The band gap and ionisation energy given here for 11 films with (100) faces are results of r2SCAN calculations run in VASP 6.6.1. Structure relaxation had been done separately with PBE.

| crystal | crystal structure | film | band gap (eV) | ionisation energy (eV) |
|---|---|---|---|---|
| SiO2(100) | rutile | 6.3 Å | 5.276 | 9.156 |
| TiSiO4(100) | Cmmm | 9.4 Å | 0.971 | 7.850 |
| HfO2(100) | Pca2_1 | 7.9 Å | 4.522 | 7.411 |
| CdSnO3(100) | C2/m | 17.4 Å | 1.126 | 7.120 |
| ZrO2(100) | P4_2/nmc | 7.2 Å | 4.021 | 6.317 |
| Bi2Se3(100) | Pnma | 5.8 Å | 1.305 | 5.750 |
| Ga5As2P3(100) | I-4m2 | 5.9 Å | 0.579 | 5.413 |
| In5As4P(100) | I-4m2 | 8.7 Å | 1.129 | 5.200 |
| In3SbAsP(100) | Imm2 | 11.1 Å | 0.699 | 4.876 |
| In5Sb4As(100) | I-4m2 | 7.0 Å | 0.503 | 4.822 |
| SiSn(100) | Pmm2 | 14.9 Å, H-capped | 0.945 | 4.593 |

Of all entries, SiO2(100) has the largest band gap (5.276 eV) and In5Sb4As(100) the smallest band gap (0.503 eV). Most crystals with a larger band gap also show a higher ionisation energy. Compared with TiSiO4(100), ZrO2(100) goes against the tendency. Its band gap is larger (4.021 eV against 0.971 eV), but its ionisation energy is lower (6.317 eV against 7.850 eV). CdSnO3(100) and In5As4P(100) have nearly the same band gap (1.126 eV and 1.129 eV) but clearly different ionisation energies (7.120 eV and 5.200 eV). The mean band gap is 3.183 eV for the 5 crystals that contain oxygen and 0.860 eV for the others.